**Calculated band gap, mean nearest-neighbour distance and effective electron mass of crystals of three elements**

SIESTA calculations with revPBE+D3(BJ) gave the band gap, mean nearest-neighbour distance and effective electron mass of the 6 crystals of three elements in the table.

```
crystal	structure	band gap (eV)	mean nearest-neighbour distance (Å)	electron mass (mₑ)
ZnSiN2	R3m	0.84	1.78	0.24
GaInP2	R3m	0.89	2.41	0.10
ZnPb3O4	P4mm	1.35	2.25	0.38
MgSnO2	P2_1/m	1.62	2.06	0.62
Mg3Se2S	I-4m2	3.04	2.51	0.22
Na2CO3	C2/m	4.40	1.68	0.64
```

A larger mean nearest-neighbour distance generally goes with a smaller effective electron mass here, though not in every case. Not every pair fits. Although the mean nearest-neighbour distance of ZnPb3O4 is larger than that of ZnSiN2 (2.25 Å, 1.78 Å), its effective electron mass, 0.38 mₑ, is larger than the 0.24 mₑ of ZnSiN2. Mean effective electron mass: 0.55 mₑ for the 3 crystals that contain oxygen, 0.19 mₑ for the remaining ones.